The table lists the mean nearest-neighbour distance, Debye temperature, Poisson's ratio and bulk modulus of 8 crystals of space group Cmmm, calculated with LDA in CP2K.

| crystal | mean nearest-neighbour distance (Å) | elastic Debye temperature (K) | Poisson's ratio | bulk modulus (GPa) |
|---|---|---|---|---|
| SnPb3Se4 | 2.974 | 226 | 0.26 | 59.32 |
| ZrGeO4 | 1.922 | 657 | 0.29 | 231.18 |
| TiSiO4 | 1.810 | 946 | 0.27 | 275.18 |
| MoGeO4 | 1.880 | 680 | 0.30 | 269.91 |
| SnPb3S4 | 2.874 | 253 | 0.26 | 65.34 |
| LaNi2Cu3 | 2.495 | 354 | 0.32 | 144.26 |
| Te | 3.154 | 125 | 0.43 | 58.86 |
| SnPb3Te4 | 3.152 | 206 | 0.23 | 48.87 |

Without exception, the order of mean nearest-neighbour distance runs opposite to that of Debye temperature. The mean nearest-neighbour distance grows steadily as one element is replaced by the next heavier member of its group (SnPb3S4 2.874 Å, SnPb3Se4 2.974 Å, SnPb3Te4 3.152 Å). Of these crystals, Te has the largest mean nearest-neighbour distance, at 3.154 Å, and TiSiO4 the smallest mean nearest-neighbour distance, at 1.810 Å.